This table gives calculated minimum direct gaps for 12 crystals that contain nitrogen. The calculations used PBE and were run in Elk. The mean atomic mass is set by the formula alone, not by the calculations.

\begin{tabular}{lrr}
\hline
crystal & mean atomic mass (u) & minimum direct gap (eV) \\
\hline
Sc2InN3 (I4/mmm) & 41.13 & 0.6 \\
Al3InN4 (P3m1) & 31.47 & 1.4 \\
ZrRuN2 (R-3m) & 55.08 & 0.7 \\
Y2ScInN4 (I4/mmm) & 49.20 & 0.5 \\
YAl3N4 (P3m1) & 28.23 & 2.6 \\
CaZn2N2 (P-3m1) & 39.77 & 0.6 \\
Sc2AlInN4 (Cmmm) & 35.97 & 1.0 \\
Ca3PN (Pm-3m) & 33.04 & 0.8 \\
GaInN2 (R-3m) & 53.14 & 0.5 \\
AlN (rock salt) & 20.49 & 5.4 \\
Y2AlInN4 (P-4m2) & 46.96 & 0.9 \\
YN (rock salt) & 51.46 & 0.6 \\
\hline
\end{tabular}

Crystals with a higher mean atomic mass tend to have a smaller minimum direct gap. ZrRuN2 and Y2ScInN4 run the other way. The mean atomic mass of ZrRuN2, at 55.08 u, is higher than the 49.20 u of Y2ScInN4, yet the minimum direct gap of ZrRuN2 is larger, at 0.7 eV against 0.5 eV. Likewise, Y2AlInN4 has a higher mean atomic mass than CaZn2N2, at 46.96 u against 39.77 u, and still a larger minimum direct gap, at 0.9 eV against 0.6 eV. Averaged over the 5 crystals that contain aluminium, the minimum direct gap is 2.3 eV. For the others it is 0.6 eV.